UPET calculations at the PET-OMat-S+D3(BJ) level supplied the outward shift of the neighbours, defect formation energy and maximum shift of a host atom of the 9 point defects in crystals that contain tungsten collected here.

\begin{tabular}{lrrrrr}
\hline
crystal & crystal structure & defect & mean outward shift of neighbours (Å) & defect formation energy (eV) & max. shift of a host atom (Å) \\
\hline
W2Mo2Se7S & P3m1 & W-on-Mo antisite (site 2 of 2), cell of 36 atoms & 0.00 & 0.39 & 0.01 \\
WMoSe2S2 & P-6m2 & S-on-Mo antisite, cell of 24 atoms & 0.05 & 5.39 & 0.07 \\
W2TeSe3 & P3m1 & Te-on-W antisite (next to 6 Se), cell of 24 atoms & 0.17 & 4.31 & 0.23 \\
W4Se7S & P3m1 & Se-on-W antisite (site 1 of 4), cell of 36 atoms & 0.12 & 4.63 & 0.17 \\
WMo3Se2S6 & P3m1 & Mo vacancy (site 3 of 3), cell of 35 atoms & -0.05 & 5.37 & 0.15 \\
WMoTeSe3 & P3m1 & W vacancy (next to 6 Se), cell of 35 atoms & -0.04 & 4.15 & 0.12 \\
WMoSeS3 & P3m1 & Se-on-Mo antisite, cell of 24 atoms & 0.12 & 5.32 & 0.19 \\
WMo3Se3S5 & P3m1 & S-on-Se antisite (site 2 of 3), cell of 36 atoms & -0.03 & -0.52 & 0.03 \\
W2SeS3 & P3m1 & Se-on-W antisite (next to 3 S and 3 Se), cell of 24 atoms & 0.10 & 5.16 & 0.16 \\
\hline
\end{tabular}

The largest maximum shift of a host atom in the table belongs to the Te-on-W antisite in W2TeSe3, at 0.23 Å, and the smallest maximum shift of a host atom to the W-on-Mo antisite in W2Mo2Se7S, at 0.01 Å. Crystals with a larger outward shift of the neighbours tend to have a larger maximum shift of a host atom as well. The rule does not hold for every pair. The W-on-Mo antisite in W2Mo2Se7S has a larger outward shift of the neighbours than the Mo vacancy in WMo3Se2S6 (0.00 Å against −0.05 Å), yet a smaller maximum shift of a host atom (0.01 Å against 0.15 Å). All defects here carry no charge. Their energies assume that atoms are exchanged with the pure elements.